For 15 films with (001) faces, the mean nearest-neighbour distance, ionisation energy, electron affinity and surface energy given below were calculated with PBE using VASP 6.6.1.

| crystal | crystal structure | film | mean nearest-neighbour distance (Å) | ionisation energy (eV) | electron affinity (eV) | surface energy (J/m²) |
|---|---|---|---|---|---|---|
| ZrSiO4(001) | I4_1/a | 8.0 Å | 1.74 | 7.4 | 3.363 | 0.843 |
| CrO2(001) | P4_2/mnm | 7.3 Å | 1.78 | 6.4 | 6.381 | 1.413 |
| Al4GeO8(001) | C2/m | 15.2 Å | 1.80 | 6.6 | 4.686 | 1.409 |
| Al2Ga2SiO8(001) | C2/m | 15.0 Å | 1.82 | 6.6 | 4.966 | 1.493 |
| GeO2(001) | rutile | 7.3 Å | 1.85 | 7.1 | 6.600 | 2.017 |
| ScTaO4(001) | P2/c | 5.1 Å | 1.91 | 6.8 | 3.864 | 1.127 |
| HfO2(001) | P2_1/c | 10.5 Å | 2.00 | 7.2 | 2.891 | 1.368 |
| SrSnO3(001) | Pnma | 11.6 Å | 2.15 | 5.9 | 4.673 | 1.077 |
| ScN(001) | rock salt | 11.3 Å | 2.21 | 3.5 | 3.522 | 1.177 |
| CeO2(001) | I4_1/amd | 5.9 Å | 2.22 | 4.8 | 3.495 | 0.725 |
| Ba2PbO4(001) | I4/mmm | 6.7 Å | 2.38 | 3.7 | 2.299 | 0.537 |
| KSbS2(001) | C2/c | 11.9 Å | 2.63 | 4.8 | 3.313 | 0.130 |
| KF(001) | rock salt | 10.8 Å | 2.69 | 6.0 | 0.821 | 0.177 |
| Na2InCuP2(001) | P-4m2 | 14.2 Å | 2.74 | 2.2 | 2.136 | 0.238 |
| LaAs(001) | rock salt | 6.2 Å | 2.98 | 3.6 | 3.542 | 0.549 |

The mean nearest-neighbour distance ranges from 1.74 Å for ZrSiO4(001) to 2.98 Å for LaAs(001). As the mean nearest-neighbour distance increases, the ionisation energy tends to decrease. HfO2(001) has a larger mean nearest-neighbour distance than CrO2(001) (2.00 Å against 1.78 Å), yet its ionisation energy is higher, at 7.2 eV against 6.4 eV. The tendency is also broken by KF(001) and ScN(001), since the larger mean nearest-neighbour distance belongs to KF(001) (2.69 Å, against 2.21 Å for ScN(001)) while KF(001) has the higher ionisation energy (6.0 eV, against 3.5 eV).